### Calculated formation energy and Young's modulus of crystals of space group P2/c

The table below lists the formation energy and Young's modulus of 13 crystals of space group P2/c. All values were calculated with MACE-MPA-0 in MACE.

```
crystal    formation energy (eV/atom)  Young's modulus (GPa)
SrLaSi4                        -0.503                   87.1
ZrGeO4                         -2.560                   87.6
LaTaO4                         -3.433                  151.3
YNbO4                          -3.266                  156.9
TiAl4Mo                        -0.307                  159.6
LuNbO4                         -3.298                  161.9
CaMgZnN2                       -0.636                  172.5
ScTaO4                         -3.369                  181.7
TaGaO4                         -2.596                  212.6
Hf2SiGeO8                      -3.062                  235.8
HfWSi4                         -0.337                  271.7
YSc4GaN6                       -1.541                  272.9
HfTaSi4                        -0.448                  274.0
```

- The Young's modulus does not follow the formation energy in any evident way.
- With formation energies of -2.560 eV/atom and -2.596 eV/atom, ZrGeO4 and TaGaO4 are close in formation energy. In Young's modulus they are far apart, at 87.6 GPa and 212.6 GPa.
- Averaged over the 7 crystals that contain oxygen, the formation energy is -3.083 eV/atom. The remaining crystals average -0.629 eV/atom.
- The formation energy ranges from -3.433 eV/atom for LaTaO4 to -0.307 eV/atom for TiAl4Mo.